### Calculated lattice parameter a and formation energy for crystals of space group P4/nmm that contain antimony

The table lists the lattice parameter a and formation energy of 6 crystals of space group P4/nmm that contain antimony, calculated with LDA in GPAW.

\begin{tabular}{lrr}
\hline
crystal & a (Å) & formation energy (eV/atom) \\
\hline
KPbSb & 5.2581 & -0.261 \\
BaCdSbF & 4.5118 & -1.897 \\
BaZnSbF & 4.3578 & -1.882 \\
LaAgSb2 & 4.3391 & -0.782 \\
SrZnSbF & 4.2062 & -1.883 \\
CaZnSbF & 4.0702 & -1.824 \\
\hline
\end{tabular}

In this table, the lattice parameter a and the formation energy vary largely independently of each other.